Ionisation energy, minimum direct gap and electron affinity of films that contain oxygen

Calculations with RPBE in GPAW provided the ionisation energy, minimum direct gap and electron affinity of the 9 films that contain oxygen in the table. The calculations used crystal structures that had been relaxed with PBEsol.

| crystal | crystal structure | film | ionisation energy (eV) | minimum direct gap (eV) | electron affinity (eV) |
|---|---|---|---|---|---|
| SnSiO4(100) | I-4 | 10.5 Å | 7.8 | 2.7 | 5.109 |
| GeSnO4(100) | Cmmm | 12.9 Å | 7.7 | 0.8 | 6.973 |
| GeO2(001) | Pbcn | 7.2 Å | 7.3 | 2.1 | 5.148 |
| TaNO(100) | C2/m | 6.2 Å | 7.3 | 2.4 | 4.973 |
| SnO2(0001) | P3_121 | 10.4 Å | 7.0 | 1.9 | 5.110 |
| Li2GeO3(100) | Cmc2_1 | 14.4 Å | 6.1 | 3.9 | 2.149 |
| MgCd2O3(11-20) | P3m1 | 3.4 Å | 5.5 | 1.9 | 3.619 |
| ZrO2(100) | P4_2/nmc | 9.0 Å | 5.1 | 3.0 | 2.186 |
| AlInCu2O4(010) | C2/m | 6.1 Å | 4.4 | 0.5 | 3.960 |

GeSnO4(100) has the largest electron affinity of all entries, 6.973 eV, while Li2GeO3(100) has the smallest electron affinity, 2.149 eV. Crystals with a higher ionisation energy tend to have a larger electron affinity, although not without exception. Li2GeO3(100) and AlInCu2O4(010) do not follow this trend. Li2GeO3(100) has the higher ionisation energy (6.1 eV against 4.4 eV), but its electron affinity is smaller (2.149 eV against 3.960 eV).